Table of crystals that contain tantalum with volume per atom and net spin moment per atom

For 11 crystals that contain tantalum I calculated the volume per atom and net spin moment per atom with PBEsol, using VASP 6.6.1, and collected the results in the table below.

```
crystal,structure,volume per atom (Å³),net moment per atom (μB)
TaCrN2,R-3m,9.445,0.4
TaVO4,Pmmm,10.908,0.3
Li2Ta3MnO8,R3m,11.305,0.3
TiTa2AlCo8,P3m1,11.857,0.3
Ta2CoO6,C2/m,12.007,0.3
TiTa3Co8,P-4m2,12.062,0.2
TiTaO4,I-4m2,12.221,0.1
TiTa8AlC6,P-6m2,12.776,0.0
Ba2TaVO6,P4/mmm,13.050,0.2
Pr2Ta2O9,C2/m,13.255,0.2
TaAlCoRu,Pmmm,13.645,0.2
```

Looking down the columns, crystals with a larger net spin moment per atom usually show a smaller volume per atom. TaAlCoRu and TiTa8AlC6 go against the trend. The net spin moment per atom is larger for TaAlCoRu (0.2 μB versus 0.0 μB), but the volume per atom of TaAlCoRu (13.645 Å³) is larger than that of TiTa8AlC6 (12.776 Å³).